**How crystals of space group Cm that contain boron compare: density, Young's modulus and bulk modulus**

We calculated the density, Young's modulus and bulk modulus of 12 crystals of space group Cm that contain boron. The method was PET-OMat-S, and the program was UPET. The results fill the table below. The mean atomic mass is not a calculated result. It follows directly from each formula. Not every crystal here may be possible to make. Calculations of this kind cannot settle that, and some of these crystals exist only on paper.

| crystal | mean atomic mass (u) | density (g/cm³) | Young's modulus (GPa) | bulk modulus (GPa) |
|---|---|---|---|---|
| FeCoNi4B6 | 34.53 | 7.2 | 312 | 267 |
| MnCr2CoB2 | 39.91 | 7.4 | 369 | 252 |
| AlInB4P3N3 | 26.67 | 3.9 | 234 | 154 |
| GaB4P5 | 26.78 | 3.4 | 254 | 128 |
| AlB4P5 | 22.51 | 2.8 | 243 | 127 |
| InB4P5 | 31.29 | 3.7 | 227 | 123 |
| Al3GaB2AsP5 | 33.51 | 3.1 | 145 | 94 |
| Al5BP6 | 27.63 | 2.4 | 138 | 90 |
| Al3GaInBP6 | 38.51 | 3.2 | 110 | 82 |
| Al2InB3SbAs5 | 58.13 | 4.8 | 117 | 75 |
| AlInB6Sb4P4 | 51.10 | 4.8 | 97 | 72 |
| Al2InB3Sb3As3 | 65.94 | 5.0 | 80 | 60 |

MnCr2CoB2 has the highest Young's modulus in the table, at 369 GPa. Al2InB3Sb3As3 has the lowest, at 80 GPa. In most cases, the crystal with the higher Young's modulus also has the higher bulk modulus. MnCr2CoB2 and FeCoNi4B6 go against the trend. The Young's modulus is 369 GPa for MnCr2CoB2 and 312 GPa for FeCoNi4B6. But the bulk modulus is 252 GPa for MnCr2CoB2 and 267 GPa for FeCoNi4B6, so it is lower for MnCr2CoB2. The series AlB4P5 243 GPa, GaB4P5 254 GPa, InB4P5 227 GPa swaps one element for the next one down its group. The Young's modulus goes up at some steps and down at others.